Collected below are the density, bulk modulus, Poisson's ratio and Debye temperature of 8 crystals of space group R3m that contain oxygen, obtained from CHGNet 0.3.0 calculations carried out with the chgnet package.

```json
[
  {"crystal": "MgCd2CoO4", "density (g/cm³)": 5.31, "bulk modulus (GPa)": 87.93, "Poisson's ratio": 0.384, "elastic Debye temperature (K)": 281.57},
  {"crystal": "MgCd2HgO4", "density (g/cm³)": 6.55, "bulk modulus (GPa)": 90.52, "Poisson's ratio": 0.416, "elastic Debye temperature (K)": 208.82},
  {"crystal": "MgCd2CuO4", "density (g/cm³)": 5.38, "bulk modulus (GPa)": 92.76, "Poisson's ratio": 0.405, "elastic Debye temperature (K)": 258.72},
  {"crystal": "MgZnCd2O4", "density (g/cm³)": 5.35, "bulk modulus (GPa)": 95.06, "Poisson's ratio": 0.381, "elastic Debye temperature (K)": 293.76},
  {"crystal": "LuCrFeO4", "density (g/cm³)": 6.49, "bulk modulus (GPa)": 126.47, "Poisson's ratio": 0.391, "elastic Debye temperature (K)": 309.81},
  {"crystal": "TiZnNi3SiO8", "density (g/cm³)": 5.13, "bulk modulus (GPa)": 135.55, "Poisson's ratio": 0.347, "elastic Debye temperature (K)": 461.19},
  {"crystal": "TiZn3NiSiO8", "density (g/cm³)": 5.17, "bulk modulus (GPa)": 162.59, "Poisson's ratio": 0.364, "elastic Debye temperature (K)": 469.80},
  {"crystal": "Al2O3", "density (g/cm³)": 3.65, "bulk modulus (GPa)": 208.71, "Poisson's ratio": 0.311, "elastic Debye temperature (K)": 788.96}
]
```

Within this set, MgCd2HgO4 shows the highest density and Al2O3 the lowest. Broadly speaking, Poisson's ratio and density move together: the crystals whose Poisson's ratio is higher mostly show a higher density. A comparison of MgCd2CoO4 with MgZnCd2O4 runs the other way. With 0.384 against 0.381, the Poisson's ratio of MgCd2CoO4 is higher, while its density, 5.31 g/cm³ against 5.35 g/cm³, is lower.